### Crystals of four elements and their calculated formation energy and mean nearest-neighbour distance

Using PBE in VASP 6.6.1, we obtain the formation energy and mean nearest-neighbour distance of 13 crystals of four elements. The table below lists the results. The column for mean atomic mass comes from the formula alone and not from the calculations.

| crystal | structure | mean atomic mass (u) | formation energy (eV/atom) | mean nearest-neighbour distance (Å) |
|---|---|---|---|---|
| ZrHfTi2O8 | P422 | 41.12 | -3.24 | 1.9314 |
| BaCaTi2O6 | P4mm | 36.91 | -3.10 | 2.0321 |
| Ba2NbSbO6 | Amm2 | 58.53 | -2.43 | 2.0940 |
| ScNbSn2O6 | P4/mmm | 47.13 | -2.18 | 2.1486 |
| RbScRu2O6 | P4/mmm | 42.86 | -1.44 | 2.0926 |
| KNaPd4O6 | R3m | 48.65 | -0.80 | 2.1262 |
| ScVSiGe | Pm | 49.15 | -0.51 | 2.5378 |
| Ga4CdAs4Se | R3m | 77.00 | -0.38 | 2.5056 |
| Ni2PdSi4Ge | Pm | 51.10 | -0.18 | 2.3479 |
| CsNaCd8Bi6 | Pmmm | 144.32 | -0.08 | 3.1403 |
| AlIn4As3N2 | R3m | 73.90 | 0.09 | 2.3599 |
| AlAgRuW | F-43m | 104.94 | 0.18 | 2.7182 |
| Ge2Sn2Pb3C3 | P3m1 | 104.03 | 0.87 | 2.3622 |

Where the mean atomic mass is higher, the mean nearest-neighbour distance is mostly larger too. An exception is AlIn4As3N2: its mean atomic mass of 73.90 u is higher than that of ScVSiGe (49.15 u), while its mean nearest-neighbour distance of 2.3599 Å is smaller than that of ScVSiGe (2.5378 Å). The same happens for Ba2NbSbO6 and ScNbSn2O6. Here Ba2NbSbO6 has the higher mean atomic mass of the two, 58.53 u against 47.13 u for ScNbSn2O6, and yet its mean nearest-neighbour distance is smaller, at 2.0940 Å compared with 2.1486 Å. CsNaCd8Bi6 has the largest mean nearest-neighbour distance in the table, 3.1403 Å, and ZrHfTi2O8 has the smallest, 1.9314 Å.